## Films that contain platinum and their calculated work function and density of states near the Fermi level

These 12 films that contain platinum are listed with their work function and density of states near the Fermi level, which we calculated with r2SCAN+SOC in the unnamed plane-wave code. Structure relaxation was done first, with r2SCAN, and the values here build on those structures.

```
crystal         crystal structure    film  work function (eV)  DOS within 0.2 eV of the Fermi level (states/eV per atom)
InPt3(311)             Cu3Au type   7.2 Å               4.930                                                       0.78
SrPt2Si(11-20)             P6_222   7.2 Å               3.749                                                       0.49
PaPt3(0001)              P6_3/mmc   7.5 Å               4.248                                                       0.92
BaPt4Si4(100)                I4/m  16.9 Å               4.228                                                       0.30
TiPt3(111)             Cu3Au type  13.5 Å               5.304                                                       0.40
LaPt2Si2(110)              P4/nmm   8.5 Å               4.000                                                       0.30
Ta8Pt(100)                 I4/mmm   9.6 Å               3.895                                                       1.04
Al2Pt(311)           antifluorite   7.1 Å               4.508                                                       0.50
NbPt8(001)                 I4/mmm   5.9 Å               5.285                                                       0.96
MgPd2Pt5(100)              I4/mmm   7.8 Å               5.028                                                       1.04
PdPtSiGe(010)              Pmc2_1   6.1 Å               4.271                                                       0.42
YPt2Ge2(110)               P4/nmm   6.3 Å               4.345                                                       0.60
```

The 4 crystals that contain silicon have a mean density of states near the Fermi level of 0.38 states/eV per atom. For the others it is 0.78 states/eV per atom. There is no clear pattern between density of states near the Fermi level and work function across these crystals.